For 18 crystals that contain arsenic I have computed the elastic constant C12, band gap and estimated Vickers hardness with LDA, using CP2K 2026.2. The results are collected in the table below.

| crystal | structure | C12 (GPa) | band gap (eV) | estimated Vickers hardness (GPa) |
|---|---|---|---|---|
| AlB2AsP2 | I-4m2 | 30 | 0.507 | 14 |
| AlBAs2 | R3m | 42 | 0.440 | 10 |
| Al2BAs2P | I-4m2 | 31 | 0.714 | 9 |
| Ga7AsP6 | R3m | 51 | 1.217 | 8 |
| AlGa2As2P | P3m1 | 48 | 1.046 | 7 |
| Al5As2P3 | I-4m2 | 33 | 1.389 | 7 |
| Ga4SbAsP2 | P-42m | 53 | 0.248 | 7 |
| AlGa4As5 | I-4 | 43 | 0.760 | 7 |
| Ga4Sb2AsP | I-4 | 47 | 0.523 | 6 |
| Al3SbAs2 | I-4m2 | 27 | 1.236 | 6 |
| Al2GaSbAs2 | P3m1 | 40 | 0.000 | 6 |
| GaIn2AsP2 | I-4m2 | 31 | 0.335 | 5 |
| AlInAs2 | R3m | 43 | 0.549 | 5 |
| In3AsPN | P3m1 | 55 | 0.000 | 4 |
| In4SbAsP2 | P-42m | 48 | 0.000 | 4 |
| AlIn2SbAs2 | P3m1 | 40 | 0.000 | 4 |
| In4Sb2AsP | I-4 | 43 | 0.000 | 4 |
| In2SbAs | P-4m2 | 25 | 0.000 | 4 |

The elastic constant C12 ranges from 25 GPa for In2SbAs to 55 GPa for In3AsPN. For these crystals, elastic constant C12 and band gap seem to vary independently of one another.